For each of 9 sheets that contain bromine, the following table gives the ionisation energy and band gap as calculated with HSE06 in VASP. Before these calculations, the structures had been relaxed with rev-vdW-DF2.

\begin{tabular}{lrrr}
\hline
crystal & form & ionisation energy (eV) & band gap (eV) \\
\hline
GePbPBr & 2 layers & 5.5 & 1.1 \\
FeBr3 & 2 layers & 7.5 & 2.1 \\
CrSBr & 2 layers & 6.9 & 1.8 \\
MnZnBr4 & single layer & 7.3 & 3.7 \\
CrBr3 & 2 layers & 7.5 & 3.0 \\
Sn2AsBr & 2 layers & 5.4 & 0.8 \\
CdBr2 & parallel, Br over a deeper Br & 8.0 & 4.3 \\
VBr3 & single layer & 7.5 & 2.5 \\
CoNiBr4 & 2 layers & 7.2 & 2.7 \\
\hline
\end{tabular}

Of all entries, Sn2AsBr has the lowest ionisation energy at 5.4 eV, whereas CdBr2 reaches 8.0 eV, the highest ionisation energy listed. In most cases, a larger band gap goes together with a higher ionisation energy. Compared with FeBr3, MnZnBr4 has a larger band gap (3.7 eV vs. 2.1 eV) and still a lower ionisation energy (7.3 eV vs. 7.5 eV), contrary to the trend.